## Crystals of space group P2_1 that contain antimony: density and lattice parameter a

This table holds 10 crystals of space group P2_1 that contain antimony. The density and lattice parameter a shown for each were calculated with PBEsol in VASP.

| crystal | density (g/cm³) | a (Å) |
|---|---|---|
| Pt2SbN3 | 10.6 | 5.850 |
| Ir2SbAsS2 | 10.4 | 5.908 |
| InCo2Sb | 9.7 | 4.936 |
| InNi2Sb | 9.1 | 4.928 |
| Co2SbAsSe2 | 8.0 | 5.808 |
| Pd2Sb2PBr | 7.6 | 6.298 |
| Pd2Sb2PCl | 7.2 | 6.254 |
| Co2SbAsS2 | 7.0 | 5.631 |
| Fe2SbAsS2 | 6.9 | 5.823 |
| Al2GaInSbAs3 | 4.8 | 5.896 |

The highest density in the table belongs to Pt2SbN3 (10.6 g/cm³), the lowest to Al2GaInSbAs3 (4.8 g/cm³). I find no clear connection between density and lattice parameter a among these crystals.